Listed here are 8 point defects in crystals that contain zinc together with their maximum shift of a host atom, gap between filled and empty levels and defect formation energy, as calculated in the unnamed plane-wave code at the r2SCAN+D3(BJ) level.

```json
[
  {"crystal": "Zn4CdTeSe4", "crystal structure": "R3m", "defect": "Li interstitial, cell of 31 atoms", "max. shift of a host atom (Å)": 0.2, "gap between filled and empty levels (eV)": 0.00, "defect formation energy (eV)": 0.2},
  {"crystal": "Zn3CdHg3Te7", "crystal structure": "R3m", "defect": "Hg-on-Zn antisite (site 3 of 3), cell of 42 atoms", "max. shift of a host atom (Å)": 0.2, "gap between filled and empty levels (eV)": 0.35, "defect formation energy (eV)": 0.6},
  {"crystal": "ScZnInO4", "crystal structure": "R3m", "defect": "In-on-Zn antisite, cell of 49 atoms", "max. shift of a host atom (Å)": 0.1, "gap between filled and empty levels (eV)": 0.00, "defect formation energy (eV)": 0.8},
  {"crystal": "ZnHg2Te3", "crystal structure": "C2", "defect": "Hg vacancy, −2% biaxial strain in the (100) plane, cell of 23 atoms", "max. shift of a host atom (Å)": 0.6, "gap between filled and empty levels (eV)": 0.00, "defect formation energy (eV)": 1.3},
  {"crystal": "MgZnO2", "crystal structure": "P3m1", "defect": "Mg interstitial, +2% biaxial strain in the (0001) plane, cell of 37 atoms", "max. shift of a host atom (Å)": 1.2, "gap between filled and empty levels (eV)": 1.25, "defect formation energy (eV)": 2.6},
  {"crystal": "MgZnCd2S4", "crystal structure": "P3m1", "defect": "S vacancy (next to 3 Cd and 1 Zn), cell of 31 atoms", "max. shift of a host atom (Å)": 0.5, "gap between filled and empty levels (eV)": 1.87, "defect formation energy (eV)": 3.0},
  {"crystal": "Zn2SeS", "crystal structure": "P3m1", "defect": "Zn interstitial, cell of 37 atoms", "max. shift of a host atom (Å)": 0.1, "gap between filled and empty levels (eV)": 0.77, "defect formation energy (eV)": 3.1},
  {"crystal": "Zn3CdO4", "crystal structure": "P3m1", "defect": "O vacancy (site 3 of 8), cell of 47 atoms", "max. shift of a host atom (Å)": 0.4, "gap between filled and empty levels (eV)": 0.53, "defect formation energy (eV)": 4.3}
]
```

Splitting the table, the 3 crystals that contain tellurium give a mean gap between filled and empty levels of 0.12 eV, while the others give 0.88 eV. As a rule, though not always, a larger gap between filled and empty levels comes with a higher defect formation energy. Compare the Hg-on-Zn antisite in Zn3CdHg3Te7 and the Hg vacancy in ZnHg2Te3: the gap between filled and empty levels is larger for the Hg-on-Zn antisite in Zn3CdHg3Te7 (0.35 eV as opposed to 0.00 eV), yet the defect formation energy of the Hg-on-Zn antisite in Zn3CdHg3Te7 is lower, at 0.6 eV against 1.3 eV.

All defects are taken as neutral. Their energies refer to exchange of atoms with the pure elements.